For 11 crystals that contain zirconium, I calculated the formation energy and mean nearest-neighbour distance with PET-OMat-S, using UPET. The values are collected below.

```
crystal,formation energy (eV/atom),mean nearest-neighbour distance (Å)
ZrTiMoN3 (P3m1),-1.232,2.1735
Zr3AlN (Cmcm),-1.020,2.3943
Zr3Hf2TiN4 (Cm),-1.426,2.1944
Zr3HfN4 (P4/mmm),-1.815,2.2671
Zr3CN2 (P6_3/mmc),-1.433,2.3033
ZrRu2Sn (Heusler),-0.573,2.8015
ZrAlNi (P-62m),-0.651,2.5832
ZrNb (P2_1/m),0.074,2.8651
ZrVSi2 (Pmmm),-0.342,2.6520
Zr2HfCN2 (P3m1),-1.567,2.2926
ZrMn2Ru4Mo (R-3m),-0.099,2.6359
```

At the upper end of the formation energy values is ZrNb with 0.074 eV/atom. At the lower end is Zr3HfN4 with −1.815 eV/atom. Crystals with a larger mean nearest-neighbour distance tend to have a higher formation energy as well, although the trend is not strict. One departure from the trend: Zr2HfCN2 has a larger mean nearest-neighbour distance than ZrTiMoN3 (2.2926 Å versus 2.1735 Å), while its formation energy is lower (−1.567 eV/atom versus −1.232 eV/atom). Likewise, ZrRu2Sn has a larger mean nearest-neighbour distance than ZrMn2Ru4Mo (2.8015 Å compared with 2.6359 Å), while the formation energy of ZrRu2Sn, −0.573 eV/atom, is lower than the −0.099 eV/atom found for ZrMn2Ru4Mo. A mean formation energy of −1.415 eV/atom is found for the 6 crystals that contain nitrogen, compared with −0.318 eV/atom for the remainder.